**Results of a calculation of minimum direct gaps for crystals that contain bromine**

We calculated the minimum direct gaps of 19 crystals that contain bromine with r2SCAN as implemented in Quantum ESPRESSO, and the table that follows reports the values obtained. All calculations start from crystal structures that had been relaxed beforehand with PBE+D3(BJ). The column giving the mean atomic mass is determined by the formula of each crystal rather than by the calculations.

| crystal | mean atomic mass (u) | minimum direct gap (eV) |
|---|---|---|
| MgBr2 (CdI2 type) | 61 | 5.09 |
| SrHBr (P4/nmm) | 56 | 4.21 |
| Zr2Br3Cl5 (P1) | 60 | 3.48 |
| Zr2BrN2Cl (Pmm2) | 54 | 2.25 |
| ZrBrN (Pmmn) | 62 | 2.24 |
| Hf2BrN2Cl (Pmm2) | 83 | 2.20 |
| AuBr (I4_1/amd) | 138 | 2.10 |
| Br2Cl3F3 (Cm) | 40 | 1.99 |
| Ir2Br5Cl (Amm2) | 102 | 1.46 |
| TiPBr (P3m1) | 53 | 1.45 |
| CuBr (P4/nmm) | 72 | 1.38 |
| NbBr2Cl2 (Cm) | 65 | 1.15 |
| CuBr (wurtzite) | 72 | 1.04 |
| CuBr (zinc blende) | 72 | 1.00 |
| Ti2BrN2F (Pmm2) | 37 | 0.98 |
| Ti2BrN2Cl (Pmm2) | 40 | 0.96 |
| CuBr (P6_3/mmc) | 72 | 0.93 |
| Rb5PBr2 (P4/mmm) | 77 | 0.87 |
| AgAuBr2 (P3m1) | 116 | 0.49 |

The values of mean atomic mass give no useful indication of the minimum direct gap within this set of crystals. The minimum direct gap spans a range from 0.49 eV for AgAuBr2 up to 5.09 eV for MgBr2. In Ti2BrN2Cl 0.96 eV, Zr2BrN2Cl 2.25 eV, Hf2BrN2Cl 2.20 eV, where only one element changes from one member of its group to the next, the minimum direct gap does not vary monotonically. For MgBr2 the mean atomic mass is 61 u and for ZrBrN it is 62 u, so the two hardly differ, yet the minimum direct gap amounts to 5.09 eV in the first case and 2.24 eV in the second.